Table of Debye temperature, bulk modulus and effective electron mass for crystals of four elements

The table below lists the Debye temperature, bulk modulus and effective electron mass of 8 crystals of four elements, all of which I calculated with r2SCAN+D3(BJ) in the unnamed code.

| crystal | elastic Debye temperature (K) | bulk modulus (GPa) | electron mass (mₑ) |
|---|---|---|---|
| YScAlN3 (P3m1) | 744.12 | 210 | 0.307 |
| YScGaN3 (P3m1) | 569.58 | 202 | 0.379 |
| ScZn2Ga3O8 (R-3m) | 571.23 | 190 | 0.288 |
| AlInCu2O4 (P-3m1) | 439.08 | 161 | 0.556 |
| Sc3Ga2InN6 (R3) | 485.21 | 156 | 0.221 |
| LuInCu2O4 (P-3m1) | 322.74 | 141 | 0.508 |
| ScGaAu2S4 (P-3m1) | 228.12 | 78 | 0.365 |
| ScGaAu2Se4 (P-3m1) | 170.38 | 63 | 0.129 |

I find the highest bulk modulus for YScAlN3 and the lowest for ScGaAu2Se4, at 210 GPa and 63 GPa respectively. On the whole, the bulk modulus is higher where the Debye temperature is higher. Compare ScZn2Ga3O8 and YScGaN3. Although the Debye temperature of ScZn2Ga3O8 (571.23 K) is higher than that of YScGaN3 (569.58 K), the bulk modulus of ScZn2Ga3O8 (190 GPa) is lower than that of YScGaN3 (202 GPa). The 3 crystals that contain nitrogen have a mean bulk modulus of 189 GPa. The others average 127 GPa.